Each row of the table is one of 8 aluminium-doped crystals that contain tin, and the columns give the change in volume per atom and substitution energy. These values were obtained by calculation with PBEsol in GPAW.

| crystal | crystal structure | defect | change in volume (%) | substitution energy (eV) |
|---|---|---|---|---|
| Si3Ge12Sn | Pm | Al-doped, cell of 32 atoms | 0.1 | 0.4 |
| Si2Sn | I-4m2 | Al-doped, cell of 30 atoms | -1.1 | 0.3 |
| Si4Ge5Sn | R3m | Al-doped, cell of 30 atoms | 0.6 | 0.2 |
| SiGe3Sn2 | P3m1 | Al-doped, cell of 24 atoms | -1.7 | 0.1 |
| Si2Ge3Sn | Cm | Al-doped, cell of 24 atoms | -1.8 | 0.0 |
| Sn2PbC3 | P3m1 | Al-doped, cell of 24 atoms | -2.0 | -0.5 |
| Cu2ZnSnSe4 | I-4 | Al-doped, cell of 32 atoms | -1.8 | -1.1 |
| Cu2HgSnS4 | I-42m | Al-doped, cell of 32 atoms | -1.9 | -1.5 |

There is a tendency here, though not a strict law. A larger change in volume per atom generally goes with a higher substitution energy. Al-doped Si4Ge5Sn and Al-doped Si3Ge12Sn run against this tendency. Al-doped Si4Ge5Sn has the larger change in volume per atom of the two (0.6 % and 0.1 %), while its substitution energy is lower (0.2 eV and 0.4 eV). Group the crystals by whether they contain silicon. The 5 that do have a mean change in volume per atom of -0.8 %, the others one of -1.9 %. The defects here are neutral, and their energies are for atoms exchanged with the pure elements.